Table of ionisation energy and band gap for films that contain yttrium

Calculations with HSE06@PBE in GPAW 26.7.0 yield the ionisation energy and band gap of the 10 films that contain yttrium in the table. The geometries come from an earlier relaxation with PBEsol.

| crystal | crystal structure | film | ionisation energy (eV) | band gap (eV) |
|---|---|---|---|---|
| Na3YCl6(11-20) | R-3 | 3.5 Å | 7.730 | 5.8 |
| YAlO3(11-20) | R-3c | 5.3 Å | 7.625 | 5.7 |
| YNbO4(001) | P2/c | 10.5 Å | 8.403 | 5.6 |
| Y2HfSiO7(010) | Cm | 13.8 Å | 6.881 | 5.5 |
| LaYO3(010) | C2/m | 3.8 Å | 5.424 | 4.2 |
| YTlBr4(010) | Cmmm | 20.9 Å | 7.046 | 4.1 |
| YAl2N3(110) | Cmc2_1 | 10.0 Å | 4.563 | 3.1 |
| LiYS2(11-20) | R-3m | 5.8 Å | 5.067 | 2.4 |
| Y2AlInN4(11-20) | P3m1 | 3.6 Å | 4.469 | 2.4 |
| YAgTe2(100) | P-42_1m | 10.4 Å | 5.587 | 1.3 |

- In the table, the largest band gap belongs to Na3YCl6(11-20) (5.8 eV) and the smallest band gap to YAgTe2(100) (1.3 eV).
- A larger band gap mostly goes with a higher ionisation energy.
- An exception is YAl2N3(110): its band gap is larger than that of YAgTe2(100) (3.1 eV against 1.3 eV), yet its ionisation energy is lower (4.563 eV against 5.587 eV).
- Averaged over the 4 crystals that contain oxygen, the band gap is 5.2 eV, against 3.2 eV for the rest.